Table of electron affinity, ionisation energy and band gap for films that contain titanium

For 9 films that contain titanium I ran HSE06 calculations in VASP 6.6.1. The table shows the resulting electron affinity, ionisation energy and band gap. The crystal structures come from a prior PBEsol relaxation.

| crystal | crystal structure | film | electron affinity (eV) | ionisation energy (eV) | band gap (eV) |
|---|---|---|---|---|---|
| ZrTiO4(100) | I-4m2 | 3.9 Å | 2.89 | 8.242 | 5.354 |
| TiSnS4(110) | Imma | 7.5 Å | 5.20 | 6.601 | 1.398 |
| TiSiC2(11-20) | P6_3mc | 8.1 Å | 3.29 | 4.689 | 1.400 |
| TiC(110) | zinc blende | 6.7 Å | 3.14 | 4.119 | 0.977 |
| TiO2(001) | P2_1/c | 12.3 Å | 4.38 | 8.598 | 4.215 |
| HfTiO4(010) | Pc | 14.2 Å | 4.27 | 8.600 | 4.334 |
| BaTiSe3(11-20) | P3m1 | 4.5 Å | 3.04 | 5.580 | 2.545 |
| TiSnO4(010) | Cmmm | 13.3 Å | 4.97 | 8.433 | 3.467 |
| Ti2Rh2SbAs(110) | – | 8 Å, Sb at the surface | 3.98 | 4.418 | 0.433 |

HfTiO4(010) has the highest ionisation energy in the table at 8.600 eV, and TiC(110) has the lowest ionisation energy at 4.119 eV. I see a tendency for a larger band gap to come with a higher ionisation energy, with a few entries that don't follow it. It doesn't hold for every pair. For ZrTiO4(100) I get a band gap of 5.354 eV and an ionisation energy of 8.242 eV, for TiO2(001) a band gap of 4.215 eV and an ionisation energy of 8.598 eV, so ZrTiO4(100) has the larger band gap but its ionisation energy is lower. TiSnS4(110) and TiSiC2(11-20) have nearly the same band gap (1.398 eV and 1.400 eV), but their ionisation energy differs clearly: 6.601 eV against 4.689 eV. Taking only the 4 crystals that contain oxygen, the average ionisation energy is 8.468 eV. The remaining crystals average 5.081 eV.